**Oxygen vacancies: defect formation energy and maximum shift of a host atom**

Calculated values of defect formation energy and maximum shift of a host atom are given below for 8 oxygen vacancies. All calculations used PBEsol and were run in VASP.

```
crystal,crystal structure,defect,defect formation energy (eV),max. shift of a host atom (Å)
K2SnO3,Pnma,"O vacancy (next to 1 Sn), cell of 23 atoms",2.82,0.23
TiSnPb2O6,I4mm,"O vacancy (site 2 of 3), cell of 29 atoms",3.10,0.63
MgZn5O6,P3m1,"O vacancy (site 1 of 6), cell of 35 atoms",3.85,0.31
BaSr2Ti3O9,P4/mmm,"O vacancy (site 1 of 4), cell of 29 atoms",5.47,0.26
Ta3NbO10,Pm,"O vacancy (site 8 of 10), cell of 27 atoms",5.94,0.16
Li3TaO4,I-43m,"O vacancy (next to 3 Li and 3 Ta), cell of 31 atoms",5.97,0.08
Zr2HfTiO8,Cmm2,"O vacancy (site 4 of 4), cell of 23 atoms",6.40,0.15
Sr2TiTaO6,P4/mmm,"O vacancy (next to 2 Ti), cell of 29 atoms",6.42,0.08
```

On the whole, crystals with a larger maximum shift of a host atom have a lower defect formation energy. This does not hold for every pair. The O vacancy in MgZn5O6 has the larger maximum shift of a host atom (0.31 Å against 0.23 Å for the O vacancy in K2SnO3), yet its defect formation energy is higher: 3.85 eV against 2.82 eV.

Defect energies are given for neutral defects, with atoms exchanged with the pure elements.